Computed band gap, elastic constant C33 and lattice parameter a for a set of crystals of space group P-42m

Using the unnamed code, we computed the band gap, elastic constant C33 and lattice parameter a of 8 crystals of space group P-42m at the r2SCAN level. The results are listed in the table.

| crystal | band gap (eV) | C33 (GPa) | a (Å) |
|---|---|---|---|
| ScAlGa2N4 | 3.0 | 242.13 | 4.583 |
| Al2HgTe4 | 1.1 | 45.81 | 5.999 |
| ZnAl2Te4 | 2.0 | 57.56 | 5.945 |
| Ga4SbAs2P | 0.5 | 112.29 | 5.734 |
| ScAlIn2N4 | 1.8 | 190.93 | 4.834 |
| Al2CdTe4 | 1.9 | 45.76 | 6.003 |
| Al4SbAs2P | 1.0 | 111.94 | 5.754 |
| CaAl2Te4 | 1.6 | 38.95 | 5.982 |

With an elastic constant C33 of 242.13 GPa, ScAlGa2N4 stands at the upper end of the range, while CaAl2Te4, at 38.95 GPa, marks the lower end. In general, the elastic constant C33 decreases as the lattice parameter a increases, so that a larger lattice parameter a mostly goes with a lower elastic constant C33. This trend is not without exceptions. Al2HgTe4 has a larger lattice parameter a than CaAl2Te4 (5.999 Å against 5.982 Å), yet its elastic constant C33 is higher (45.81 GPa against 38.95 GPa). Separating the 4 crystals that contain tellurium from the rest gives mean values of the elastic constant C33 of 47.02 GPa and 164.32 GPa, respectively.